This table holds calculated outward shift of the neighbours, maximum shift of a host atom, gap between filled and empty levels and defect formation energy for 11 point defects in crystals that contain cadmium. The calculations used r2SCAN as implemented in the unnamed code.

| crystal | crystal structure | defect | mean outward shift of neighbours (Å) | max. shift of a host atom (Å) | gap between filled and empty levels (eV) | defect formation energy (eV) |
|---|---|---|---|---|---|---|
| MgCdSe2 | P3m1 | Se-on-Mg antisite, cell of 36 atoms | 0.125 | 0.17 | 1.38 | 4.742 |
| CdHg2Te2Se | P3m1 | Te-on-Se antisite, cell of 24 atoms | 0.120 | 0.14 | 0.00 | 0.234 |
| CdSn4Se5 | I4/m | Cd-on-Se antisite (next to 2 Cd and 4 Sn), cell of 30 atoms | 0.044 | 0.17 | 0.00 | 2.308 |
| Cd6SnO8 | Fm-3m | O vacancy (5-fold site), cell of 29 atoms | −0.004 | 0.07 | 0.00 | 3.766 |
| Al4CdP4Se | R3m | P-on-Al antisite (site 1 of 4), cell of 40 atoms | −0.021 | 0.12 | 0.00 | 3.336 |
| Zn2In2CdO6 | R3m | In-on-Cd antisite, cell of 44 atoms | −0.094 | 0.22 | 0.00 | −0.757 |
| Ti2ZnCdO6 | R3 | Zn-on-Cd antisite, cell of 40 atoms | −0.109 | 0.15 | 3.56 | −0.400 |
| Zn3CdO4 | P3m1 | Zn-on-Cd antisite, cell of 32 atoms | −0.172 | 0.24 | 0.75 | −1.124 |
| MgCdSeS | P3m1 | Cd vacancy, cell of 35 atoms | −0.181 | 0.26 | 0.00 | 3.934 |
| Cd3Se2S | Cm | S vacancy (site 1 of 2), cell of 35 atoms | −0.250 | 0.65 | 1.71 | 3.132 |
| CdGeAs2 | I-42d | Cd vacancy, cell of 31 atoms | −0.280 | 0.30 | 0.00 | 2.385 |

Of all entries, the S vacancy in Cd3Se2S shows the largest maximum shift of a host atom (0.65 Å) and the O vacancy in Cd6SnO8 the smallest maximum shift of a host atom (0.07 Å). In most cases, the maximum shift of a host atom is smaller where the outward shift of the neighbours is larger. One case against the trend: for the Se-on-Mg antisite in MgCdSe2 the outward shift of the neighbours is 0.125 Å and the maximum shift of a host atom is 0.17 Å, for the P-on-Al antisite in Al4CdP4Se the outward shift of the neighbours is −0.021 Å and the maximum shift of a host atom is 0.12 Å. The larger outward shift of the neighbours here comes with the larger maximum shift of a host atom.